**Computed mean nearest-neighbour distance and density for a set of crystals that contain selenium**

I calculated the mean nearest-neighbour distance and density of 15 crystals that contain selenium with PET-OMAD-S, using UPET 0.3.1, and the values are collected below. The mean atomic mass is taken from the formula and is not an output of the calculations.

| crystal | mean nearest-neighbour distance (Å) | mean atomic mass (u) | density (g/cm³) |
|---|---|---|---|
| Be3CdSe2S2 (P3m1) | 2.1749 | 45.19 | 4.179 |
| Be2TeSe (I-42d) | 2.2852 | 56.15 | 4.816 |
| Zn2SeS (P6_3mc) | 2.3517 | 60.45 | 4.834 |
| Zn6Cd2Te2SeS5 (Cmm2) | 2.4110 | 69.47 | 5.017 |
| Ni3Pb2Se2 (R-3m) | 2.4412 | 106.92 | 9.742 |
| ZnCd5SeS5 (P3m1) | 2.4953 | 72.23 | 4.926 |
| NbAg3Se4 (P-42m) | 2.5246 | 91.55 | 6.144 |
| La4SeSO4 (C2/m) | 2.5256 | 73.07 | 6.081 |
| GeSe (wurtzite) | 2.6000 | 75.80 | 4.703 |
| Cd2Hg2TeSe2S (Pm) | 2.6133 | 117.95 | 6.754 |
| Cd2TeSe (C222) | 2.6815 | 107.85 | 5.768 |
| Sc2Te2Se (P-6m2) | 2.7616 | 84.82 | 4.777 |
| Hg6Te3SeS2 (Pmmm) | 2.8630 | 144.12 | 9.875 |
| KNa7Se4 (P-43m) | 2.9563 | 42.99 | 2.604 |
| Sn3TeSe2 (P2/m) | 3.0067 | 106.95 | 6.354 |

- Crystals with a higher mean atomic mass mostly have a higher density as well.
- Sc2Te2Se and Zn6Cd2Te2SeS5 go against this. Sc2Te2Se has the higher mean atomic mass of the two (84.82 u against 69.47 u), but its density of 4.777 g/cm³ is lower than the 5.017 g/cm³ of Zn6Cd2Te2SeS5.
- The lower density of Sc2Te2Se comes from the room its atoms occupy. Its volume per atom is 29.48 Å³, compared with 22.99 Å³ for Zn6Cd2Te2SeS5, and this outweighs its heavier atoms.